**Table of substitution energy and density of states near the Fermi level for point defects in crystals that contain niobium**

All values in the table below are results of calculations with PBEsol in SIESTA 5.4.2. They give the substitution energy and density of states near the Fermi level of 15 point defects in crystals that contain niobium.

```
crystal    crystal structure                             defect  substitution energy (eV)  DOS within 0.4 eV of the Fermi level (states/eV per atom)
TaNb2C3                 P2/m         Ti-doped, cell of 24 atoms                     -0.72                                                      0.343
NbN                  WC type          O-doped, cell of 36 atoms                     -0.72                                                      0.098
NbAl12                  Im-3         Ga-doped, cell of 26 atoms                     -0.05                                                      0.457
TiTaNb2C2               P3m1         Hf-doped, cell of 24 atoms                      0.07                                                      0.636
TaNb2CN2               P-6m2          W-doped, cell of 24 atoms                      0.51                                                      0.332
NbGeSb                P4/nmm         Bi-doped, cell of 24 atoms                      0.72                                                      0.270
Nb2CN                   Amm2          P-doped, cell of 24 atoms                      1.47                                                      0.402
Ti2Nb2CN3             I4/mmm          W-doped, cell of 32 atoms                      1.85                                                      0.439
ZrNb3C4                 R-3m          W-doped, cell of 32 atoms                      2.19                                                      0.349
Ta3NbS8                    –  As-doped, sheet, cell of 36 atoms                      2.40                                                      0.594
Nb2N                   P-31m          F-doped, cell of 27 atoms                      2.84                                                      0.519
ZrNbN2                 P-6m2          S-doped, cell of 36 atoms                      2.92                                                      0.380
TaNbN2                   P-6          B-doped, cell of 36 atoms                      3.21                                                      0.126
Nb2WCN2                 Amm2         Sb-doped, cell of 30 atoms                      5.66                                                      0.150
HfTaNb2C4             P4/mmm         Sn-doped, cell of 32 atoms                      5.74                                                      0.310
```

For the crystals in the table, the density of states near the Fermi level does not follow the substitution energy in any evident way. The defects are neutral, and their energies refer to atoms exchanged with the pure elements.